**Computed values of density, net spin moment per atom, formation energy and volume per atom for crystals of space group P-3m1 that contain ruthenium**

The following table holds calculated density, net spin moment per atom, formation energy and volume per atom for 6 crystals of space group P-3m1 that contain ruthenium. The calculations used PBE and were run in Quantum ESPRESSO.

```
crystal,density (g/cm³),net moment per atom (μB),formation energy (eV/atom),volume per atom (Å³)
Al6Co3AgRu2,6.86,0.10,-0.464,13.1
AlCoRu2,8.98,0.00,-0.038,13.3
Co3Ni2Ru,9.49,1.03,0.097,11.5
Cu2Ru3,9.99,0.19,0.798,14.3
Co2Ru3,10.15,0.52,0.575,13.8
CoRu5,11.69,0.21,0.053,13.4
```

The volume per atom ranges from 11.5 Å³ for Co3Ni2Ru to 14.3 Å³ for Cu2Ru3. The formation energy and the volume per atom mostly rise together: crystals with a higher formation energy usually show a larger volume per atom. Co3Ni2Ru and AlCoRu2 go against this tendency: Co3Ni2Ru has the higher formation energy of the two (0.097 eV/atom against -0.038 eV/atom), yet its volume per atom, 11.5 Å³, is smaller than that of AlCoRu2, 13.3 Å³.